The table below lists the volume per atom, density and minimum direct gap of 13 crystals that contain gallium, calculated with PBE in VASP. The mean atomic mass column is taken from the formula rather than from the calculations.

| crystal | volume per atom (Å³) | mean atomic mass (u) | density (g/cm³) | minimum direct gap (eV) |
|---|---|---|---|---|
| Al5GaP5N (Cm) | 18.86 | 31 | 2.74 | 0.8 |
| GaAl3As4 (R3m) | 23.60 | 56 | 3.96 | 1.1 |
| LuGaO3 (R32) | 11.88 | 59 | 8.18 | 2.9 |
| ScAlGa4N6 (P3m1) | 12.05 | 36 | 4.99 | 2.2 |
| Mg2ScGa3O8 (Cm) | 11.33 | 31 | 4.51 | 2.5 |
| GaHgTeSe (C2) | 39.11 | 119 | 5.06 | 1.1 |
| Y6AlGaN8 (C2/m) | 13.32 | 46 | 5.78 | 0.9 |
| Ga2AsP (C2/m) | 22.49 | 61 | 4.53 | 0.7 |
| GaB2P3 (I-4m2) | 14.41 | 31 | 3.54 | 0.5 |
| GaB2P3 (Cmc2_1) | 14.41 | 31 | 3.54 | 0.5 |
| GaInAsP (P-4m2) | 25.03 | 73 | 4.82 | 0.2 |
| AlGaO3 (Cc) | 13.23 | 29 | 3.63 | 3.1 |
| YAl2Ga3N6 (Cm) | 12.34 | 36 | 4.89 | 2.2 |

On the whole, the volume per atom tends to fall as the minimum direct gap rises. For GaHgTeSe and GaB2P3 (I-4m2) the pattern is reversed: GaHgTeSe has the larger minimum direct gap (1.1 eV vs 0.5 eV) but the larger volume per atom (39.11 Å³ vs 14.41 Å³). The mean volume per atom is 23.71 Å³ among the 3 crystals that contain arsenic and 16.09 Å³ among the rest.

These results say nothing about whether every crystal listed can actually be made. Some are known only as calculated structures.